**Degree of spin polarisation near the Fermi level, density, net spin moment per atom and lattice parameter a across crystals of space group P-4m2 that contain palladium, as calculated**

The table below lists the degree of spin polarisation near the Fermi level, density, net spin moment per atom and lattice parameter a of 9 crystals of space group P-4m2 that contain palladium, all calculated with PBEsol in VASP.

| crystal | degree of spin polarisation (%) | density (g/cm³) | net moment per atom (μB) | a (Å) |
|---|---|---|---|---|
| Co3Pd3PtW | 51.9 | 13.851 | 0.4 | 3.73 |
| AlFeCu3Pd3 | 61.4 | 9.495 | 0.4 | 3.69 |
| TiFeNi3Pd3 | 50.2 | 9.823 | 0.6 | 3.70 |
| AlFeNi3Pd3 | 41.2 | 9.605 | 0.6 | 3.68 |
| MnCoPd3Pt3 | 31.6 | 14.941 | 0.9 | 3.83 |
| AlFeCo3Pd3 | 57.4 | 9.586 | 1.0 | 3.73 |
| FeCo3Ni3Pd | 69.5 | 9.680 | 1.2 | 3.54 |
| Mn2AgPdAs2 | 37.2 | 8.190 | 1.3 | 3.85 |
| Fe2Co3Pd3 | 62.4 | 10.210 | 1.5 | 3.69 |

AlFeCu3Pd3 and Fe2Co3Pd3 have nearly the same degree of spin polarisation near the Fermi level, 61.4 % and 62.4 %, yet their net spin moments per atom differ clearly: 0.4 μB against 1.5 μB. As far as this table goes, degree of spin polarisation near the Fermi level and net spin moment per atom appear unrelated.